## Exercise: densities for crystals of two elements

We look at 7 crystals of two elements. The table gives their densities. The values were calculated in the unnamed code with r2SCAN+D3(BJ)-ATM+SOC. The mean atomic mass was worked out from the formula. It is not a result of the calculations.

| crystal | structure | mean atomic mass (u) | density (g/cm³) |
|---|---|---|---|
| PtS2 | CdI2 type | 86.40 | 7.543 |
| Bi2Te3 | R-3m | 160.15 | 7.606 |
| AlAs | wurtzite | 50.95 | 3.737 |
| AgAu5 | R32 | 182.12 | 17.584 |
| NbAs | I4_1md | 83.91 | 8.002 |
| Nb2Pd | P4/nmm | 97.41 | 9.600 |
| GaSb | zinc blende | 95.74 | 5.588 |

Sort the crystals by density. The mean atomic mass then mostly grows as well. So a higher density tends to mean a higher mean atomic mass. Not every pair follows the trend. Take NbAs and GaSb, with a density of 8.002 g/cm³ and 5.588 g/cm³. The mean atomic mass values are 83.91 u and 95.74 u. So the mean atomic mass of NbAs is lower, against the trend. Why is GaSb less dense than NbAs, although its atoms are heavier? Its atoms take up more room: 28.5 Å³ per atom against 17.4 Å³. Density is the mean atomic mass divided by the volume per atom, so this explains the result. PtS2 and Bi2Te3 have nearly the same density, 7.543 g/cm³ and 7.606 g/cm³. Their mean atomic mass differs clearly: 86.40 u against 160.15 u. AgAu5 has the highest density in the table, 17.584 g/cm³. The lowest density belongs to AlAs, with 3.737 g/cm³.